## Crystals of space group P-3m1: net spin moments per atom

The table lists net spin moments per atom for 12 crystals of space group P-3m1, calculated with PBE in the unnamed code. The mean atomic mass depends only on the formula of a crystal and is therefore not part of the calculated results.

```
crystal       mean atomic mass (u)  net moment per atom (μB)
Fe3Co4Ni2Sn3                    73                     1.192
CdCu2GeO4                       47                     0.081
TiMnP2                          41                     0.637
Fe3Co4Ni2Ge3                    62                     1.179
Fe3Ni2Pd4Si3                    66                     0.810
Mn2CoO3                         36                     0.000
Fe2Pd                           73                     1.974
NbV2O6                          32                     0.333
AlNi3                           51                     0.000
Mn3CdTe4                        98                     1.608
Rb2ReF6                         52                     0.333
Mn3Ga2Co6Sb                     65                     1.176
```

The 3 crystals that contain oxygen have a mean net spin moment per atom of 0.138 μB, compared with 0.990 μB for the others. Crystals with a larger net spin moment per atom tend to have a higher mean atomic mass as well, though not in every case. The tendency does not hold for NbV2O6 and AlNi3. Although the net spin moment per atom of NbV2O6 is larger (0.333 μB compared with 0.000 μB), its mean atomic mass of 32 u is lower than the 51 u of AlNi3.